**Density, maximum zone-centre phonon frequency without LO shift, band gap and lattice parameter a of crystals of space group P-4m2 that contain arsenic**

For 14 crystals of space group P-4m2 that contain arsenic we calculated the density, maximum zone-centre phonon frequency without LO shift, band gap and lattice parameter a with PBEsol, using VASP, and collected the results in the table below.

| crystal | density (g/cm³) | max. phonon at Γ, no LO shift (cm⁻¹) | band gap (eV) | a (Å) |
|---|---|---|---|---|
| Al6AsP5 | 2.598 | 472.1 | 1.30 | 3.894 |
| Al3AgAs2Se2 | 4.377 | 392.0 | 1.00 | 3.995 |
| Al2Ga2Sb3As | 4.790 | 344.6 | 0.44 | 4.265 |
| Ni2AsBr | 6.328 | 325.4 | 0.00 | 3.265 |
| Ga4As3P | 5.045 | 348.3 | 0.73 | 3.964 |
| In2BiAs | 6.493 | 189.8 | 0.00 | 4.524 |
| Sc3AgAs2Se2 | 4.221 | 280.4 | 1.01 | 4.307 |
| In6SbAs2P3 | 5.249 | 305.6 | 0.00 | 4.284 |
| LiIn3As2Se2 | 5.071 | 353.0 | 0.30 | 4.255 |
| ZnSnAs2 | 5.534 | 237.1 | 0.00 | 4.157 |
| YGaAs2 | 4.620 | 224.3 | 0.00 | 4.181 |
| Al3GaAs2P2 | 3.486 | 430.8 | 1.38 | 3.938 |
| Na2MgZnAs2 | 3.735 | 305.8 | 0.52 | 4.224 |
| In4SbAsP2 | 5.271 | 302.1 | 0.00 | 4.309 |

As a rule, the band gap is larger where the maximum zone-centre phonon frequency without LO shift is higher. This is a tendency, not a strict law. LiIn3As2Se2 and Sc3AgAs2Se2 go against this tendency. LiIn3As2Se2 has the higher maximum zone-centre phonon frequency without LO shift of the two (353.0 cm⁻¹ against 280.4 cm⁻¹), yet its band gap (0.30 eV) is smaller than that of Sc3AgAs2Se2 (1.01 eV). Al6AsP5 has the highest maximum zone-centre phonon frequency without LO shift in the table, at 472.1 cm⁻¹. The lowest maximum zone-centre phonon frequency without LO shift belongs to In2BiAs, at 189.8 cm⁻¹.

The band gaps here were computed with PBEsol, which usually gives smaller values than measurement.